**Films with (100) faces: calculated work function and net spin moment per atom**

The table below gives the work function and net spin moment per atom for 12 films with (100) faces, all of them calculated with PBE in GPAW. For the geometries, I used structures relaxed beforehand with a different method, PBEsol.

| crystal | crystal structure | film | work function (eV) | net moment per atom (μB) |
|---|---|---|---|---|
| HfCoNiSi2(100) | I-4m2 | 5.5 Å | 4.59 | 0.040 |
| MnCuAs(100) | P4/nmm | 8.9 Å | 4.32 | 1.050 |
| Ni3AuPd2(100) | – | 13 Å, Au at the surface | 5.20 | 0.450 |
| MnAlGe(100) | P4/nmm | 9.6 Å | 4.54 | 0.736 |
| Mn2RuGe(100) | Ama2 | 4.1 Å | 4.58 | 1.418 |
| CuSnO2(100) | I4mm | 7.7 Å | 4.76 | 0.077 |
| Fe2TeSe(100) | Pmmn | 7.8 Å | 4.43 | 0.650 |
| FeCo3(100) | P2/m | 8.4 Å | 4.39 | 1.928 |
| Fe2As(100) | P4/nmm | 8.9 Å | 4.57 | 1.301 |
| FeCo(100) | Cmmm | 8.3 Å | 3.42 | 2.207 |
| NiPd(100) | – | 13 Å, Pd at the surface | 5.05 | 0.550 |
| Ti3BSe2(100) | – | 10 Å, B at the surface | 4.97 | 0.087 |

As a rule, though not without exception, a crystal with a larger net spin moment per atom has a smaller work function here. I find a departure from this tendency in Ni3AuPd2(100) and HfCoNiSi2(100). The net spin moment per atom is 0.450 μB for Ni3AuPd2(100) and 0.040 μB for HfCoNiSi2(100), so it is larger for Ni3AuPd2(100), yet the work function of Ni3AuPd2(100), 5.20 eV, is larger than the 4.59 eV of HfCoNiSi2(100).

I also find the opposite behaviour for Mn2RuGe(100) and Fe2TeSe(100), where the larger net spin moment per atom belongs to Mn2RuGe(100) (1.418 μB, compared with 0.650 μB for Fe2TeSe(100)) but the work function of Mn2RuGe(100), 4.58 eV, is larger than the 4.43 eV obtained for Fe2TeSe(100). The calculated net spin moment per atom is smallest for HfCoNiSi2(100), with 0.040 μB, and largest for FeCo(100), with 2.207 μB.